# Table of lattice parameter a and formation energy for crystals with the zinc-blende structure that contain silicon

Below are 10 crystals with the zinc-blende structure that contain silicon. For each, the table gives lattice parameter a and formation energy as calculated with PET-OMAD-S in UPET 0.3.1.

```
crystal   a (Å)  formation energy (eV/atom)
PtSi     5.3682                       -0.32
SiC      4.3578                       -0.27
IrSi     5.2954                       -0.07
PdSi     5.3828                       -0.01
SiGe     5.5357                        0.01
SiSn     5.9934                        0.14
GaSi     5.5761                        0.32
RuSi     5.2543                        0.37
SiPb     6.1774                        0.45
InSi     6.0096                        0.49
```

The lattice parameter a follows the formation energy in most cases. A higher formation energy tends to mean a larger lattice parameter a. RuSi goes against this: its formation energy is higher than that of PdSi (0.37 eV/atom against -0.01 eV/atom), yet its lattice parameter a is smaller (5.2543 Å against 5.3828 Å).